# Point defects in crystals that contain oxygen, change in volume per atom, distance to the site's neighbours and maximum gap near the Fermi level

Data: change in volume per atom, distance to the site's neighbours and maximum gap near the Fermi level of 9 point defects in crystals that contain oxygen, each value calculated in VASP with PBE.

```
crystal    crystal structure                      defect  change in volume (%)  mean distance to neighbours (Å)  max. gap near the Fermi level (eV)
SiSn3O8                  R-3   F-doped, cell of 24 atoms                  7.01                            2.235                                 0.2
CaMn2O4                 Fddd  Ni-doped, cell of 28 atoms                 −2.04                            2.105                                 0.5
MgZn5O6                 P3m1   N-doped, cell of 36 atoms                 −0.10                            1.955                                 0.8
WO3                     Im-3                      25% Nb                  2.24                            1.971                                 1.0
Zr2TiGeO8               Pmmm                      25% La                  5.26                            2.329                                 1.8
ZrHf2TiO8               Pmm2   N-doped, cell of 24 atoms                  0.66                            1.969                                 1.9
Ba2ZrTiO6              Fm-3m  Pb-doped, cell of 40 atoms                 −0.50                            2.909                                 2.3
HfTiO4                 I-4m2  Ta-doped, cell of 30 atoms                  1.54                            2.009                                 2.7
Si2GeO6                   C2                    12.5% Al                  2.08                            1.749                                 4.3
```

In this table, the maximum gap near the Fermi level and the distance to the site's neighbours show no clear relation. Highest value of maximum gap near the Fermi level: Si2GeO6 with 12.5% Al, 4.3 eV. Lowest value: F-doped SiSn3O8, 0.2 eV.